Calculated formation energy, lattice parameter c and Fermi velocity of crystals of space group P4/mmm that contain carbon

This table holds calculated formation energy, lattice parameter c and Fermi velocity for 8 crystals of space group P4/mmm that contain carbon. The calculations were done in SIESTA at the revPBE level. Unlike the other columns, the mean atomic mass is taken from the formula, not from the calculations.

```
crystal,formation energy (eV/atom),mean atomic mass (u),c (Å),mean Fermi velocity (×10⁵ m/s)
ZrTiC2,-0.848,40.8,4.553,4.9
ZrTaC2,-0.812,74.0,4.576,7.4
TiTaC2,-0.855,63.2,4.422,6.9
TaWC2,-0.224,97.2,4.456,8.1
TaNbC2,-0.651,74.5,4.489,8.5
HfTaC2,-0.850,95.9,4.564,8.0
TaCrC2,-0.268,64.2,4.357,3.8
TiWC2,-0.487,63.9,4.342,6.9
```

If one sorts the crystals by Fermi velocity, the mean atomic mass mostly increases along with it: a higher Fermi velocity tends to come with a higher mean atomic mass. One exception is TiTaC2. Its Fermi velocity is higher than that of TaCrC2 (6.9 ×10⁵ m/s against 3.8 ×10⁵ m/s), and still its mean atomic mass, at 63.2 u, is lower than that of TaCrC2, at 64.2 u.